# Computed density and volume per atom for crystals of space group P3m1 that contain tellurium

For 11 crystals of space group P3m1 that contain tellurium, the density and volume per atom given below were obtained from PBEsol calculations carried out in the unnamed plane-wave code. The mean atomic mass is included for reference. It is derived from the formula rather than from the calculations.

| crystal | density (g/cm³) | mean atomic mass (u) | volume per atom (Å³) |
|---|---|---|---|
| Zn4TeSe3 | 5.479 | 78.3 | 23.72 |
| GaAgTe2 | 6.813 | 108.2 | 26.37 |
| Zn3HgTe2Se2 | 6.312 | 101.2 | 26.63 |
| NaLiTe2 | 4.238 | 71.3 | 27.93 |
| MgZnTe2 | 4.683 | 86.2 | 30.57 |
| HgZnTe2 | 6.954 | 130.3 | 31.11 |
| Cd3HgTe2Se2 | 6.332 | 118.9 | 31.17 |
| MgCd5Te4Se2 | 5.434 | 104.6 | 31.95 |
| Cd5HgTe4Se2 | 6.156 | 119.2 | 32.17 |
| AgInTe2 | 5.974 | 119.5 | 33.21 |
| Hg3Pb3Te4Se2 | 6.935 | 157.6 | 37.74 |

Density and mean atomic mass are positively correlated in this set: crystals whose density is higher mostly have a higher mean atomic mass. This does not apply to every pair. GaAgTe2 has a higher density than AgInTe2 (6.813 g/cm³ and 5.974 g/cm³) and nevertheless a lower mean atomic mass (108.2 u and 119.5 u). The volume per atom is 33.21 Å³ for AgInTe2 and 26.37 Å³ for GaAgTe2. This difference is sufficient to make AgInTe2 the less dense crystal even though its atoms are heavier, as density is the ratio of mean atomic mass to volume per atom. Separating the 5 crystals that contain mercury from the others gives mean densities of 6.538 g/cm³ and 5.437 g/cm³, respectively. With 6.954 g/cm³, HgZnTe2 has the highest density of all entries, whereas the density of NaLiTe2, 4.238 g/cm³, is the lowest.